Films with (010) faces and their calculated surface energy and mean nearest-neighbour distance

Calculated values of surface energy and mean nearest-neighbour distance are given below for 10 films with (010) faces. All were obtained with MACE-MPA-0 using MACE.

| crystal | crystal structure | film | surface energy (J/m²) | mean nearest-neighbour distance (Å) |
|---|---|---|---|---|
| PdPtSi2(010) | Pmc2_1 | 11.9 Å | 1.7 | 2.4138 |
| RbRu2Ge2(010) | Fddd | 10.6 Å | 1.1 | 2.5935 |
| Hf2CN(010) | Pmmn | 6.8 Å | 1.8 | 2.2448 |
| Hf2Al3Cu(010) | Cm | 6.4 Å | 1.6 | 2.6074 |
| TiNbO4(010) | Cmmm | 13.6 Å | 0.4 | 1.9640 |
| Ga2InN3(010) | Imm2 | 20.0 Å | 1.5 | 1.9740 |
| VGeO4(010) | Cmmm | 9.7 Å | 0.6 | 1.8775 |
| TiSiO4(010) | Cmmm | 6.2 Å | 0.6 | 1.7927 |
| TaWMo2(010) | Cmm2 | 4.6 Å | 2.7 | 2.6632 |
| Ta2WCN2(010) | Amm2 | 17.5 Å | 2.4 | 2.1619 |

Among the crystals listed, TaWMo2(010) has the largest mean nearest-neighbour distance, at 2.6632 Å, and TiSiO4(010) the smallest, at 1.7927 Å. Where the mean nearest-neighbour distance is larger, the surface energy is, as a rule, higher too. Against this trend, the surface energy of RbRu2Ge2(010) (1.1 J/m²) is lower than that of Ta2WCN2(010) (2.4 J/m²), even though the mean nearest-neighbour distance of RbRu2Ge2(010) (2.5935 Å) is larger than that of Ta2WCN2(010) (2.1619 Å).